**Crystals that contain nitrogen: formation energy, longitudinal speed of sound, transverse speed of sound and elastic constant C12**

For 18 crystals that contain nitrogen, the table gives the formation energy, longitudinal speed of sound, transverse speed of sound and elastic constant C12 as calculated in UPET 0.3.1 at the PET-MAD-S 1.6 level.

```
crystal     structure  formation energy (eV/atom)  longitudinal speed of sound (km/s)  transverse speed of sound (km/s)  C12 (GPa)
ScInN2          P-4m2                     -0.9824                                6.24                               3.1       61.5
Ti3TaAl2N2       P3m1                     -1.1754                                6.91                               4.3       56.7
Ta2Nb3VN6        P3m1                     -1.3453                                7.54                               4.6      158.8
Ta2Nb5VN8        P3m1                     -0.9487                                5.88                               2.2      184.1
Y2Sc3N5        I4/mmm                     -2.0568                                8.38                               5.3       73.2
Nb6CN2           P312                     -0.9148                                6.36                               3.2      148.5
In3AsPN          P3m1                     -0.1085                                4.54                               2.3       51.5
Ge3Sn3N8         R-3m                      0.0440                                7.16                               4.1      123.6
MgGePb2N4         I-4                      0.1101                                4.17                               1.7       91.3
Ta2WN3          P-6m2                     -0.9342                                5.77                               3.4      178.9
Al4PN3           P3m1                     -1.1819                                9.26                               5.1       94.2
YSc2InN4       I4/mmm                     -1.5413                                7.73                               4.6       92.8
In2CN          P4/mmm                      0.7565                                5.76                               3.2      117.0
GaInN2           P3m1                     -0.3203                                6.26                               3.4      111.8
MgHf3N4         Pm-3m                     -1.8285                                6.48                               3.9       99.1
Sc5InN6        P4/mmm                     -1.8371                                8.78                               5.4       73.8
V2WCN2           P3m1                     -0.8887                                7.94                               4.9      162.0
Zr2MoCN2         P3m1                     -1.2433                                7.35                               4.0      175.9
```

Ta2Nb5VN8 has the highest elastic constant C12 in the table, 184.1 GPa, and In3AsPN has the lowest elastic constant C12, 51.5 GPa. In this table the formation energy and the elastic constant C12 show no clear relation. Averaged over the 3 crystals that contain vanadium, the elastic constant C12 is 168.3 GPa. For the rest it is 103.3 GPa.